### A table of point defects in crystals that contain gallium with their change in volume per atom, substitution energy and distance to the site's neighbours

For this exercise, the change in volume per atom, substitution energy and distance to the site's neighbours of 15 point defects in crystals that contain gallium were calculated with MACE-MPA-0, using MACE, and collected in the table below.

```
crystal,crystal structure,defect,change in volume (%),substitution energy (eV),mean distance to neighbours (Å)
AlGaTeS2,Imm2,"Bi-doped, cell of 30 atoms",-0.667,1.05,2.74
GaN,zinc blende,"Eu-doped, cell of 32 atoms",3.413,0.68,2.27
MgScGaO4,R3m,"In-doped, cell of 28 atoms",3.066,3.27,2.09
Ga2Pt,antifluorite,"Pb-doped, cell of 24 atoms",4.676,2.42,2.90
AlGa2AsP2,P3m1,"Mg-doped, cell of 24 atoms",1.570,0.62,2.54
Ga2Cu,P4/mmm,"Zn-doped, cell of 24 atoms",1.012,0.35,2.72
Ga2TeS2,I4_1md,"Bi-doped, cell of 40 atoms",-0.277,0.99,2.75
Ti2GaAs3,P-6m2,"P-doped, cell of 24 atoms",-1.848,-0.32,2.55
GaInP2,R3m,"Sn-doped, cell of 32 atoms",-0.043,0.65,2.57
Al4GaInN6,P3m1,"Zn-doped, cell of 36 atoms",0.742,3.45,2.07
Sr2TaGaO6,I4/m,"N-doped, cell of 40 atoms",0.451,4.21,1.95
Ti4AlGaC2,P-6m2,"N-doped, cell of 32 atoms",-0.645,-1.81,2.10
ScAl2GaO6,R3,"Zn-doped, cell of 40 atoms",2.126,4.81,2.14
Ga2InN3,P3m1,"Ge-doped, cell of 24 atoms",-2.714,-0.82,1.90
Be2AlGaIr4,R-3m,"Ge-doped, cell of 32 atoms",0.167,1.38,2.52
```

In this table, the distance to the site's neighbours and the substitution energy showed no clear relation to each other. With a distance to the site's neighbours of 2.09 Å, In-doped MgScGaO4 was close to N-doped Ti4AlGaC2 at 2.10 Å. Their substitution energies, however, were clearly apart, at 3.27 eV and -1.81 eV.

The defect energies were computed for neutral defects, with atoms exchanged with the pure elements.